Listed: 7 films that contain cobalt, with their mean nearest-neighbour distance, work function and surface energy from PBE calculations in GPAW.

```
crystal          crystal structure    film  mean nearest-neighbour distance (Å)  work function (eV)  surface energy (J/m²)
CoNiW2(110)                   Pmmm   6.5 Å                               2.5772               5.091                    2.6
CoCu2Ag(110)                P4/mmm   5.7 Å                               2.5276               4.430                    1.3
Ga3CoCu(11-20)                P3m1   4.1 Å                               2.4558               4.441                    1.1
MnFe2CoNi2(001)               P2/m   6.1 Å                               2.4417               4.774                    1.9
Fe2CoAg(110)                  Pmmm   4.3 Å                               2.4164               4.492                    1.5
CaCo2Ge2(101)               I4/mmm  11.1 Å                               2.4073               4.358                    1.5
YCoCuP2(100)                 I-4m2   7.7 Å                               2.3592               3.824                    1.4
```

Work function and mean nearest-neighbour distance mostly rise together: a larger work function usually means a larger mean nearest-neighbour distance. This does not hold for MnFe2CoNi2(001) and CoCu2Ag(110). The work function of MnFe2CoNi2(001), 4.774 eV, exceeds the 4.430 eV of CoCu2Ag(110), but the mean nearest-neighbour distance of MnFe2CoNi2(001) is smaller: 2.4417 Å against 2.5276 Å. CoNiW2(110) has the largest mean nearest-neighbour distance in the table, 2.5772 Å, and YCoCuP2(100) the smallest, 2.3592 Å.